Crystals of space group P6_3mc: maximum zone-centre phonon frequency without LO shift, density and mean nearest-neighbour distance

Entries: 14 crystals of space group P6_3mc. For each, maximum zone-centre phonon frequency without LO shift, density and mean nearest-neighbour distance as calculated with SevenNet-0 (SevenNet).

| crystal | max. phonon at Γ, no LO shift (cm⁻¹) | density (g/cm³) | mean nearest-neighbour distance (Å) |
|---|---|---|---|
| TiSiO4 | 1119.62 | 1.9 | 1.662 |
| Ba3AlPO7 | 1055.05 | 4.4 | 1.873 |
| HfSiC2 | 793.95 | 7.5 | 1.935 |
| TaSiC2 | 791.87 | 7.9 | 1.934 |
| CaAlAsO | 695.60 | 3.4 | 2.094 |
| CaGaAsO | 522.07 | 4.2 | 2.141 |
| AgSnN | 507.10 | 7.8 | 2.384 |
| CaHgSO | 463.08 | 5.8 | 2.333 |
| YNbInC | 454.28 | 6.9 | 2.493 |
| VMnFe4 | 403.77 | 7.8 | 2.403 |
| LiRuN | 400.45 | 5.3 | 2.096 |
| Sc2SeSO | 371.78 | 4.0 | 2.401 |
| MgAuSn | 191.65 | 8.2 | 2.802 |
| RbCdBr3 | 167.51 | 4.1 | 3.023 |

Range of mean nearest-neighbour distance: from 1.662 Å for TiSiO4 to 3.023 Å for RbCdBr3. Where the maximum zone-centre phonon frequency without LO shift is higher, the mean nearest-neighbour distance is mostly smaller. Counterexample: maximum zone-centre phonon frequency without LO shift of AgSnN is higher than that of LiRuN (507.10 cm⁻¹, 400.45 cm⁻¹), yet the mean nearest-neighbour distance of AgSnN is larger (2.384 Å, 2.096 Å).